The band gaps in this table were calculated for 10 crystals that contain nitrogen with B3PW91. The calculations were run in PySCF 2.15.1. Before these calculations, the structures were relaxed with PBEsol. The mean atomic mass is taken from the formula of each crystal, not from the calculations.

\begin{tabular}{lrrr}
\hline
crystal & structure & band gap (eV) & mean atomic mass (u) \\
\hline
RbTiCuN2 & P-4m2 & 2.248 & 44.98 \\
CsTiCuN2 & P-4m2 & 1.568 & 54.47 \\
InAlN2 & P3m1 & 2.446 & 42.45 \\
GaInN2 & P3m1 & 1.673 & 53.14 \\
Li2SiN2 & I4/mmm & 2.199 & 14.00 \\
KTiCuN2 & P-4m2 & 2.438 & 35.70 \\
YN & WC type & 1.153 & 51.46 \\
ScAlN2 & P3m1 & 4.951 & 24.99 \\
Li2GeN2 & I4/mmm & 2.484 & 22.90 \\
Sc2AlGaN4 & P3m1 & 4.171 & 30.33 \\
\hline
\end{tabular}

Of all entries, YN has the smallest band gap at 1.153 eV, and ScAlN2 the largest at 4.951 eV. The mean atomic mass and the band gap tend to move in opposite directions: a higher mean atomic mass usually comes with a smaller band gap.

For InAlN2 (mean atomic mass 42.45 u, band gap 2.446 eV) and Li2SiN2 (mean atomic mass 14.00 u, band gap 2.199 eV), the tendency fails: the higher mean atomic mass belongs to InAlN2, yet its band gap is larger. The series KTiCuN2 2.438 eV, RbTiCuN2 2.248 eV, CsTiCuN2 1.568 eV replaces one element by the next heavier one in its group, and the band gap decreases each time. Averaged over the 3 crystals that contain aluminium, the band gap is 3.856 eV, compared with 1.966 eV for the rest.